The table summarizes r2SCAN results from VASP for the band gaps of 10 crystals of space group P-42m. The crystal structures had been relaxed beforehand with PBEsol. Note on the columns: the mean atomic mass is derived from the formula, not from the calculations.

\begin{tabular}{lrr}
\hline
crystal & band gap (eV) & mean atomic mass (u) \\
\hline
Li2AuAsSe4 & 0.00 & 75 \\
Si14GePb & 0.17 & 42 \\
Ga4As2PN & 0.00 & 59 \\
YTi2AlN4 & 0.00 & 33 \\
ZrHf3O8 & 4.98 & 63 \\
NbAg3Se4 & 0.96 & 92 \\
Zr3HfO8 & 4.69 & 48 \\
Al4As2PN & 0.25 & 38 \\
In4As2PN & 0.00 & 82 \\
B4As2PN & 0.38 & 30 \\
\hline
\end{tabular}

Splitting the table helps here: the 5 crystals that contain arsenic average 0.13 eV in band gap, the remaining ones 2.16 eV. Knowing the band gap of a crystal here tells us little about its mean atomic mass.